# Calculated surface energy and density of states near the Fermi level for films with (100) faces that contain nitrogen

The table lists the surface energy and density of states near the Fermi level of 9 films with (100) faces that contain nitrogen, calculated with PBE in GPAW.

```
crystal       crystal structure    film  surface energy (J/m²)  DOS within 0.2 eV of the Fermi level (states/eV per atom)
SrN2(100)                I4/mmm  13.5 Å                   0.57                                                      0.628
Nb4CN2(100)              I4/mmm   6.6 Å                   1.66                                                      0.574
Ti3VCN(100)                Imm2   8.1 Å                   2.00                                                      0.739
Hf4CN(100)                 Cmmm  15.2 Å                   2.36                                                      0.603
HfNb3N4(100)               Imm2   4.5 Å                   2.39                                                      0.684
Zr2HfN3(100)             P2_1/m  16.8 Å                   2.49                                                      0.420
Hf2CN(100)                 C2/m   9.7 Å                   3.28                                                      0.382
Hf3CN2(100)                C2/m  14.6 Å                   3.37                                                      0.378
Ti5C2N3(100)               C2/m   4.4 Å                   4.02                                                      0.768
```

At 4.02 J/m², the surface energy of Ti5C2N3(100) is the highest in the set, and at 0.57 J/m², that of SrN2(100) is the lowest. In this table, the surface energy and the density of states near the Fermi level show no clear relation.